Ionisation energy and band gap for a set of films that contain aluminium

The table lists the ionisation energy and band gap of 12 films that contain aluminium, calculated with vdW-DF-cx in SIESTA. The crystal structures used here had previously been relaxed with PBE.

```
crystal          crystal structure                     film  ionisation energy (eV)  band gap (eV)
Al4SiC2(11-20)                R-3m                    7.1 Å                    4.07            0.3
AlGa2SbAs2(100)              I-4m2                    8.4 Å                    4.73            0.9
Al4InSb5(100)                 Imm2                    8.9 Å                    4.75            0.9
Al3In2N5(11-20)                  –   8 Å, In at the surface                    4.92            1.0
TaAlN2O(010)                    Cc                    9.2 Å                    4.97            1.4
AlBN2(11-20)                  P3m1                    4.3 Å                    4.95            1.5
Ga3AlN4(10-10)                   –  11 Å, Al at the surface                    5.44            1.6
ScAl2InO6(001)              P2_1/c                   10.3 Å                    6.99            1.7
Sc2Al3N5(11-20)                  –   8 Å, Sc at the surface                    3.49            2.3
Al3Ga2N5(11-20)                  –   8 Å, Ga at the surface                    5.94            2.4
AlN(11-20)                wurtzite                    9.4 Å                    5.89            3.0
Al2O3(110)                    C2/m                   11.4 Å                    6.58            3.2
```

Among these crystals, ScAl2InO6(001) has the highest ionisation energy (6.99 eV) and Sc2Al3N5(11-20) the lowest ionisation energy (3.49 eV). Ionisation energy and band gap are positively correlated in this set: crystals whose ionisation energy is higher mostly have a larger band gap. This does not apply to every pair. Al3In2N5(11-20) has a higher ionisation energy than Sc2Al3N5(11-20) (4.92 eV and 3.49 eV) and nevertheless a smaller band gap (1.0 eV and 2.3 eV). A further deviation concerns ScAl2InO6(001). Its ionisation energy is higher than that of AlN(11-20) (6.99 eV against 5.89 eV), but its band gap is nevertheless smaller, at 1.7 eV compared with 3.0 eV for AlN(11-20). Averaged over the 3 crystals that contain oxygen, the ionisation energy is 6.18 eV. For the remaining crystals the mean is 4.91 eV.